### Band gaps across crystals of space group Pm

The band gaps below are computed values. We got them with PBE+D3(BJ) in Quantum ESPRESSO 7.5, for 9 crystals of space group Pm. The structures weren't relaxed with the same method. That was done beforehand with PBE. The mean atomic mass is here for reference. It's fixed by the formula, not computed.

```json
[
  {"crystal": "In8Sb3As5", "band gap (eV)": 0.000, "mean atomic mass (u)": 104},
  {"crystal": "Cu5AgI6", "band gap (eV)": 1.025, "mean atomic mass (u)": 99},
  {"crystal": "In4As2PN", "band gap (eV)": 0.000, "mean atomic mass (u)": 82},
  {"crystal": "Al3In3SbAs2P3", "band gap (eV)": 0.000, "mean atomic mass (u)": 66},
  {"crystal": "Al4Sb2AsP", "band gap (eV)": 0.715, "mean atomic mass (u)": 57},
  {"crystal": "Al2BiAsO6", "band gap (eV)": 2.995, "mean atomic mass (u)": 43},
  {"crystal": "AlGaIn2O6", "band gap (eV)": 1.610, "mean atomic mass (u)": 42},
  {"crystal": "SiGe4SnN8", "band gap (eV)": 1.728, "mean atomic mass (u)": 39},
  {"crystal": "Si3Ge3N8", "band gap (eV)": 3.135, "mean atomic mass (u)": 30}
]
```

Put the band gap next to the mean atomic mass. Mostly, when one goes up, the other goes down. Here's an exception. The band gap of Cu5AgI6, 1.025 eV, is larger than the 0.000 eV of Al3In3SbAs2P3. Even so, the mean atomic mass of Cu5AgI6 is higher: 99 u, where Al3In3SbAs2P3 has 66 u. There are 4 crystals here that contain indium. On average their band gap is 0.403 eV, against 1.920 eV for the remaining ones. These results say nothing about whether the crystals can be made. Some of them have only been proposed on paper.